## Computed minimum direct gap and ionisation energy for a set of films with (100) faces

Listed: minimum direct gap and ionisation energy of 8 films with (100) faces. All values were calculated with PBE0@PBE in GPAW. The calculations used structures previously relaxed with r2SCAN.

```
crystal,crystal structure,film,minimum direct gap (eV),ionisation energy (eV)
Al2GaInN4(100),I-4,4.5 Å,2.539,5.48
SiGe(100),Ama2,"5.9 Å, H-capped",2.757,5.40
Si5Ge(100),Imm2,"5.8 Å, H-capped",2.860,5.53
BPS4(100),I-4,7.9 Å,3.858,6.50
MgSb2O6(100),P4_2/mnm,4.7 Å,4.222,9.77
SiO2(100),C222_1,13.0 Å,4.747,8.58
SrBrF(100),P4/nmm,6.3 Å,5.514,6.68
CaSO4(100),Cmcm,7.0 Å,8.313,9.17
```

The minimum direct gap of CaSO4(100), 8.313 eV, is the largest minimum direct gap in the table. At the other end stands Al2GaInN4(100) with 2.539 eV. Crystals with a higher ionisation energy mostly have a larger minimum direct gap as well. Against the tendency, the minimum direct gap of MgSb2O6(100) is smaller than that of SrBrF(100) (4.222 eV against 5.514 eV), although MgSb2O6(100) has the higher ionisation energy (9.77 eV against 6.68 eV).